# Crystals of three elements: density of states near the Fermi level, product of resistivity and mean free path and basal-plane Drude plasma energy

The table below lists the density of states near the Fermi level, product of resistivity and mean free path and basal-plane Drude plasma energy of 14 crystals of three elements, all calculated at the r2SCAN level with the unnamed plane-wave code. Before these calculations, the structures were relaxed using PBEsol.

| crystal | structure | DOS within 0.2 eV of the Fermi level (states/eV per atom) | resistivity × mean free path (×10⁻¹⁶ Ω m²) | basal-plane Drude plasma energy (eV) |
|---|---|---|---|---|
| ZrWN | P4/nmm | 0.842 | 9.9 | 4.647 |
| TiNbRu2 | P4/mmm | 0.681 | 10.4 | 5.213 |
| TiMoC | R3m | 0.666 | 13.9 | 3.251 |
| NaTiS2 | R-3m | 0.599 | 16.2 | 4.164 |
| HfTiN2 | R3m | 0.347 | 13.2 | 4.623 |
| Ag2BC2 | I4/mmm | 0.334 | 12.7 | 5.847 |
| ZnInSb | P4/nmm | 0.334 | 14.9 | 6.489 |
| BaAg2As2 | I4/mmm | 0.327 | 34.1 | 2.505 |
| ZrHfN2 | R3m | 0.309 | 12.7 | 5.309 |
| Al2CuRh | P4/mmm | 0.279 | 11.6 | 5.527 |
| Hf2PC | R-3m | 0.275 | 13.2 | 6.032 |
| Hf2CO | R-3m | 0.249 | 12.0 | 7.085 |
| Al2CuPt | P4/mmm | 0.234 | 9.8 | 7.277 |
| Hf2CN | R-3m | 0.214 | 10.3 | 7.131 |

The extremes of basal-plane Drude plasma energy are found in Al2CuPt (7.277 eV) and BaAg2As2 (2.505 eV). In most cases, the crystal with the higher basal-plane Drude plasma energy of a given pair is the one with the lower density of states near the Fermi level. Compare TiNbRu2 with BaAg2As2. With 5.213 eV against 2.505 eV, TiNbRu2 has a higher basal-plane Drude plasma energy, yet its density of states near the Fermi level of 0.681 states/eV per atom is higher than the 0.327 states/eV per atom of BaAg2As2. Although the basal-plane Drude plasma energy of ZrWN, 4.647 eV, is close to that of HfTiN2, 4.623 eV, their densities of states near the Fermi level differ markedly, at 0.842 states/eV per atom and 0.347 states/eV per atom.